Crystals of space group Cmmm that contain fluorine: net spin moment per atom and band gap on the k-point mesh

This entry covers 11 crystals of space group Cmmm that contain fluorine. Their net spin moment per atom and band gap on the k-point mesh were calculated with PBE+U, using VASP. Zero stands for any gap under 0.1 eV.

<table>
<tr><th>crystal</th><th>net moment per atom (μB)</th><th>gap on the k-point mesh (eV)</th></tr>
<tr><td>MgTl2FeF6</td><td>0.400</td><td>3.20</td></tr>
<tr><td>Na4MgMn3F12</td><td>0.250</td><td>2.16</td></tr>
<tr><td>Rb4MnPd3F12</td><td>0.246</td><td>0.00</td></tr>
<tr><td>Cs2RbCrF7</td><td>0.182</td><td>0.73</td></tr>
<tr><td>Li5VF8</td><td>0.143</td><td>2.54</td></tr>
<tr><td>LiV2Cu3F12</td><td>0.111</td><td>0.00</td></tr>
<tr><td>Rb4Mg3NiF12</td><td>0.100</td><td>5.19</td></tr>
<tr><td>Ni2Cu3AgF12</td><td>0.000</td><td>0.00</td></tr>
<tr><td>NaFe2F7</td><td>0.000</td><td>3.54</td></tr>
<tr><td>KCo2F7</td><td>0.000</td><td>1.95</td></tr>
<tr><td>CsNi2F7</td><td>0.000</td><td>1.68</td></tr>
</table>

These data show no clear trend of band gap on the k-point mesh with net spin moment per atom. Na4MgMn3F12 and Rb4MnPd3F12 match closely in net spin moment per atom (0.250 μB, 0.246 μB). Their band gap on the k-point mesh values of 2.16 eV and 0.00 eV do not. The mean band gap on the k-point mesh is 3.52 eV for the 3 crystals that contain magnesium. It is 1.30 eV for the remaining ones.